The table below holds the Poisson's ratio, Debye temperature and formation energy for 12 crystals that contain manganese. All values are computed with MACE-MPA-0 in MACE.

| crystal | Poisson's ratio | elastic Debye temperature (K) | formation energy (eV/atom) |
|---|---|---|---|
| Mn2CoNiP2 (Pmn2_1) | 0.2178 | 524 | -0.64 |
| Mn3FeGe4 (R3) | 0.2290 | 417 | -0.15 |
| TiMnBiAs (P3m1) | 0.2450 | 278 | -0.26 |
| MnRuP2 (Pmn2_1) | 0.2678 | 541 | -0.63 |
| Mn3Co2IrGe6 (Cmmm) | 0.2716 | 404 | -0.18 |
| VMn2Al (Heusler) | 0.2903 | 531 | -0.35 |
| MnNiPdPt (Pmmm) | 0.3149 | 336 | -0.26 |
| NbMnC2 (P6_3/mmc) | 0.3288 | 619 | -0.02 |
| VMnC2 (P-6m2) | 0.3479 | 641 | -0.06 |
| MgMn2GaNi4 (R-3m) | 0.3581 | 353 | -0.21 |
| Mn3CuAu2Sn2 (Amm2) | 0.3589 | 201 | 0.06 |
| Mn2GaTlNi4 (R-3m) | 0.3625 | 283 | -0.08 |

In this table Mn3CuAu2Sn2 reaches the highest formation energy, 0.06 eV/atom, while Mn2CoNiP2 has the lowest formation energy, -0.64 eV/atom. Most crystals with a higher formation energy also come out with a higher Poisson's ratio. Compare Mn3FeGe4 with VMn2Al. With -0.15 eV/atom against -0.35 eV/atom, Mn3FeGe4 has a higher formation energy, yet its Poisson's ratio of 0.2290 is lower than the 0.2903 of VMn2Al.